# Results: electron affinity, band gap and ionisation energy of films with (11-20) faces that contain phosphorus

All 8 films with (11-20) faces that contain phosphorus in the table were calculated in GPAW with MS2, and the electron affinity, band gap and ionisation energy given are the resulting values. The crystal structures were relaxed beforehand with PBE.

| crystal | crystal structure | film | electron affinity (eV) | band gap (eV) | ionisation energy (eV) |
|---|---|---|---|---|---|
| GaAlP2(11-20) | P3m1 | 7.8 Å | 3.85 | 2.13 | 6.0 |
| Al2GaP3(11-20) | P3m1 | 7.8 Å | 4.24 | 1.71 | 5.9 |
| GaP(11-20) | wurtzite | 7.8 Å | 3.77 | 2.03 | 5.8 |
| Al2AsP(11-20) | R3m | 17.9 Å | 4.39 | 1.34 | 5.7 |
| AlGaPN(11-20) | R3m | 7.1 Å | 4.38 | 1.27 | 5.7 |
| AlB2P3(11-20) | P3m1 | 8.5 Å | 4.65 | 0.80 | 5.4 |
| Ga3SbAsP(11-20) | P3m1 | 6.2 Å | 4.75 | 0.44 | 5.2 |
| B2PN(11-20) | R3m | 10.2 Å | 4.69 | 0.30 | 5.0 |

The band gap is largest for GaAlP2(11-20) and smallest for B2PN(11-20), at 2.13 eV and 0.30 eV respectively. Crystals with a higher ionisation energy mostly show a larger band gap as well, with some exceptions. This does not hold for Al2GaP3(11-20) and GaP(11-20). The ionisation energy of Al2GaP3(11-20) is higher (5.9 eV against 5.8 eV), but its band gap of 1.71 eV is smaller than the 2.03 eV of GaP(11-20). The mean band gap is 1.52 eV for the 5 crystals that contain gallium and 0.81 eV for all the others.